**Calculated volume per atom, band gap, density and formation energy for crystals of space group C222_1**

I calculated the volume per atom, band gap, density and formation energy of 9 crystals of space group C222_1 with PBE. The program used was GPAW. The results are collected in the table.

```
crystal    volume per atom (Å³)  band gap (eV)  density (g/cm³)  formation energy (eV/atom)
SiCO4                     10.57            6.3              2.7                     −1.7486
Si2C                      12.48            0.0              3.0                      0.3790
Si3GeC2                   13.61            0.3              3.7                      0.1872
SnSiO4                    17.41            3.0              3.4                     −2.0008
GeSn3C2                   20.13            0.0              6.2                      0.6798
AlInBAs2P                 20.89            0.5              4.4                     −0.0666
GePb3C2                   23.15            0.0              8.6                      1.1199
SnPb3C2                   24.97            0.0              8.5                      1.1746
Ga2InAs3                  25.71            0.0              5.2                     −0.3060
```

The table spans values of the formation energy from −2.0008 eV/atom to 1.1746 eV/atom. The top value is found for SnPb3C2. The bottom value is found for SnSiO4. When the band gap is larger, the formation energy is usually lower. The trend does not hold for Si3GeC2 and Ga2InAs3. Si3GeC2 has a band gap of 0.3 eV, while Ga2InAs3 has 0.0 eV. However, Si3GeC2 has a formation energy of 0.1872 eV/atom, which is higher than the −0.3060 eV/atom of Ga2InAs3. I split the table into two groups. The 4 crystals that contain silicon have a mean formation energy of −0.7958 eV/atom. For the rest, the mean is 0.5203 eV/atom.